# Point defects in crystals that contain copper: calculated density of states near the Fermi level and distance to the site's neighbours

The following values of density of states near the Fermi level and distance to the site's neighbours were obtained from r2SCAN calculations in VASP for 14 point defects in crystals that contain copper.

| crystal | crystal structure | defect | DOS within 0.4 eV of the Fermi level (states/eV per atom) | mean distance to neighbours (Å) |
|---|---|---|---|---|
| ZrAlCu | Imma | 8.33% Hf | 0.904 | 3.05 |
| CuAg | R-3m | Cd-doped, cell of 32 atoms | 0.287 | 2.84 |
| TlCu2Te2 | I4/mmm | Ag-doped, cell of 25 atoms | 0.366 | 2.83 |
| Nb2AlCu | Pmmm | 25% Ga, −0.5% biaxial strain in the (001) plane | 0.572 | 2.83 |
| Al6CuPt2 | P-3m1 | 16.7% Ge | 0.308 | 2.79 |
| Cu2Ru3Mo | P-6m2 | 16.7% Au | 0.929 | 2.79 |
| MgCu | CsCl type | Au-doped, cell of 32 atoms | 0.273 | 2.68 |
| Cu3Pd | Cu3Au type | 16.7% Au | 0.301 | 2.66 |
| AlCu | C2/m | 20% Zn | 0.211 | 2.63 |
| InCuTeS | R3m | Pt-doped, cell of 28 atoms | 0.284 | 2.52 |
| Cu2AgSn | P-6m2 | Ge-doped, cell of 32 atoms | 0.401 | 2.50 |
| BaCuP | P6_3/mmc | Ge-doped, cell of 24 atoms | 0.218 | 2.48 |
| Cu3AsS4 | P-43m | P-doped, cell of 32 atoms | 0.371 | 2.24 |
| CuS2 | Pa-3 | 12.5% Se | 0.509 | 2.17 |

In this set of crystals, the distance to the site's neighbours does not follow the density of states near the Fermi level in any recognizable way. Although the density of states near the Fermi level of Ag-doped TlCu2Te2 (0.366 states/eV per atom) is close to that of P-doped Cu3AsS4 (0.371 states/eV per atom), their distance to the site's neighbours differs clearly: 2.83 Å against 2.24 Å. Of all crystals listed, ZrAlCu with 8.33% Hf has the largest distance to the site's neighbours (3.05 Å), while CuS2 with 12.5% Se has the smallest (2.17 Å). The 3 crystals that contain sulfur have a mean distance to the site's neighbours of 2.31 Å, while the others have a mean of 2.73 Å.